For 11 crystals of space group P1 that contain bromine, the lattice parameter a and lattice parameter b listed here were obtained from calculations with PET-MAD-S 1.6+D3(BJ), carried out in UPET. The mean atomic mass given in the table is determined by the composition alone and does not derive from the calculations.

```json
[
  {"crystal": "Be4I5Br3", "mean atomic mass (u)": 76, "a (Å)": 6.9038, "b (Å)": 6.92},
  {"crystal": "Nb2Br3Cl5", "mean atomic mass (u)": 60, "a (Å)": 6.8882, "b (Å)": 6.89},
  {"crystal": "Zr2Br7Cl", "mean atomic mass (u)": 78, "a (Å)": 6.5038, "b (Å)": 6.62},
  {"crystal": "ZrHfBr7Cl", "mean atomic mass (u)": 86, "a (Å)": 6.5035, "b (Å)": 6.63},
  {"crystal": "Zr2Br5Cl3", "mean atomic mass (u)": 69, "a (Å)": 6.4150, "b (Å)": 6.51},
  {"crystal": "YTaBr2Cl6", "mean atomic mass (u)": 64, "a (Å)": 6.3568, "b (Å)": 6.33},
  {"crystal": "Zr2Br3Cl5", "mean atomic mass (u)": 60, "a (Å)": 6.3499, "b (Å)": 6.49},
  {"crystal": "ZrHfBr3Cl5", "mean atomic mass (u)": 69, "a (Å)": 6.3424, "b (Å)": 6.48},
  {"crystal": "HfTiBr5Cl3", "mean atomic mass (u)": 73, "a (Å)": 6.2495, "b (Å)": 6.37},
  {"crystal": "HfTiBrCl7", "mean atomic mass (u)": 55, "a (Å)": 6.1756, "b (Å)": 6.33},
  {"crystal": "Ti2Br3Cl5", "mean atomic mass (u)": 51, "a (Å)": 6.0543, "b (Å)": 6.29}
]
```

- The lattice parameter b ranges from 6.29 Å for Ti2Br3Cl5 to 6.92 Å for Be4I5Br3.
- In general, a larger lattice parameter b is accompanied by a larger lattice parameter a, though the relation is not strict.
- Compare ZrHfBr3Cl5 and YTaBr2Cl6: the lattice parameter b is larger for ZrHfBr3Cl5 (6.48 Å against 6.33 Å), whereas the lattice parameter a of ZrHfBr3Cl5 is smaller (6.3424 Å against 6.3568 Å). This does not follow the tendency.
- Taking separately the 3 crystals that contain titanium, one obtains a mean lattice parameter b of 6.33 Å. The remaining crystals give 6.61 Å.